# Computed density of states near the Fermi level and surface energy of films that contain germanium

Calculated density of states near the Fermi level and surface energy are given here for 13 films that contain germanium. The method is PBEsol, and the program is GPAW.

| crystal | crystal structure | film | DOS within 0.2 eV of the Fermi level (states/eV per atom) | surface energy (J/m²) |
|---|---|---|---|---|
| TiPdGe(10-10) | P-62m | 9.5 Å | 0.90 | 2.026 |
| NbReGe4(100) | C2/m | 8.3 Å | 0.66 | 1.456 |
| CoPdSiGe(001) | P2_1 | 9.4 Å | 0.61 | 1.115 |
| CoPtSiGe(001) | P2_1 | 5.5 Å | 0.58 | 1.145 |
| ZrTiSi2Ge2(100) | C2 | 4.4 Å | 0.57 | 1.498 |
| ZrGe(100) | NiAs type | 9.4 Å | 0.56 | 1.622 |
| Ta3Si2Ge4(001) | C2 | 20.0 Å | 0.54 | 2.270 |
| VGe2Sb(11-20) | R3m | 5.5 Å | 0.52 | 0.712 |
| TiSiGe(110) | F222 | 4.2 Å | 0.51 | 1.943 |
| CuIrGe2(010) | Pnnm | 13.1 Å | 0.48 | 1.332 |
| PdGe(100) | Pnma | 11.4 Å | 0.39 | 1.585 |
| HfGe2(001) | Cmcm | 9.4 Å | 0.34 | 1.369 |
| SnGeSiC(11-20) | P3m1 | 5.6 Å | 0.33 | 1.065 |

Of the crystals in the table, TiPdGe(10-10) has the highest density of states near the Fermi level, at 0.90 states/eV per atom. The lowest density of states near the Fermi level belongs to SnGeSiC(11-20), at 0.33 states/eV per atom. Sorting the table by the density of states near the Fermi level does not bring the surface energies into any clear order. The 3 crystals that contain titanium have a mean density of states near the Fermi level of 0.66 states/eV per atom. For the others the mean is 0.50 states/eV per atom. For VGe2Sb(11-20) the density of states near the Fermi level is 0.52 states/eV per atom, close to the 0.51 states/eV per atom of TiSiGe(110). The surface energy of VGe2Sb(11-20), 0.712 J/m², differs clearly from the 1.943 J/m² of TiSiGe(110).